### Computed Young's modulus and lattice parameter b for crystals of space group P-1 that contain oxygen

Here we have 14 crystals of space group P-1 that contain oxygen, and for each one the table lists the Young's modulus and lattice parameter b, all calculated with SevenNet-0 in SevenNet.

\begin{tabular}{lrr}
\hline
crystal & Young's modulus (GPa) & b (Å) \\
\hline
K4TeO5 & 46.79 & 6.53 \\
HfSi2GeO8 & 330.57 & 5.26 \\
KLi4TaO5 & 100.51 & 5.98 \\
ZnGe2O5 & 128.00 & 5.50 \\
HfTiTaNbO8 & 176.06 & 5.72 \\
SrAs2H4O8 & 48.05 & 8.11 \\
MgAs2H4O8 & 32.95 & 8.38 \\
Ta4S5O5 & 38.99 & 6.06 \\
YNbO4 & 90.69 & 7.57 \\
Nb4AgBiO12 & 45.40 & 7.65 \\
HfTiTaRuO8 & 194.32 & 5.66 \\
Y4TiNi3O12 & 144.05 & 5.67 \\
VBi2SbO8 & 135.70 & 5.59 \\
SrGe2O5 & 115.65 & 5.70 \\
\hline
\end{tabular}

Of all the crystals here, HfSi2GeO8 gives the highest Young's modulus, 330.57 GPa, and MgAs2H4O8 the lowest Young's modulus, 32.95 GPa. As a rough rule in this table, a larger lattice parameter b goes along with a lower Young's modulus, with some exceptions.

Take HfTiTaNbO8 and ZnGe2O5, though. The lattice parameter b of HfTiTaNbO8 is larger, 5.72 Å to 5.50 Å, but its Young's modulus, at 176.06 GPa, is higher than the 128.00 GPa of ZnGe2O5. On average, the 3 crystals that contain hafnium come to a Young's modulus of 233.65 GPa, while the remaining crystals average 84.25 GPa.